Computed maximum atomic spin moment and mean nearest-neighbour distance: crystals that contain iron

The table lists maximum atomic spin moment and mean nearest-neighbour distance for 18 crystals that contain iron, calculated with PBE in VASP.

| crystal | max. spin moment of an atom (μB) | mean nearest-neighbour distance (Å) |
|---|---|---|
| SrCaTiFeO6 (F-43m) | 1.6 | 2.05 |
| LiFeH4 (Cmmm) | 1.8 | 1.64 |
| Fe3S4 (Fd-3m) | 1.9 | 2.19 |
| Mn3GaFe3Bi (P-6m2) | 2.0 | 2.53 |
| Fe2Co7Pt (P3m1) | 2.5 | 2.48 |
| Fe2SeS (C222) | 2.6 | 2.27 |
| Fe3Pt3Sb2As (P-6) | 2.7 | 2.62 |
| FeNi2Mo (P4/mmm) | 2.7 | 2.54 |
| Fe7Pt (Cmmm) | 2.7 | 2.45 |
| Fe3Pd (P-6m2) | 2.7 | 2.61 |
| FeCo3Ni3Ru (P-4m2) | 2.7 | 2.50 |
| AlFe2Co4Ge (P4/nmm) | 2.9 | 2.47 |
| Fe5Ni3Pt2 (R-3m) | 2.9 | 2.46 |
| CrFe2CoNi8 (P4/mmm) | 2.9 | 2.49 |
| Mn6FeNi7 (P4/mmm) | 3.5 | 2.52 |
| MnFeTe2 (P-3m1) | 3.6 | 2.67 |
| NaFeO2 (C2/m) | 3.8 | 2.13 |
| CaNbFePbO6 (F-43m) | 4.0 | 2.12 |

The largest maximum atomic spin moment belongs to CaNbFePbO6 (4.0 μB), the smallest to SrCaTiFeO6 (1.6 μB). Here the mean nearest-neighbour distance and the maximum atomic spin moment are not clearly related. Although Fe2Co7Pt and Mn6FeNi7 nearly match in mean nearest-neighbour distance (2.48 Å against 2.52 Å), their maximum atomic spin moments are clearly apart, 2.5 μB against 3.5 μB.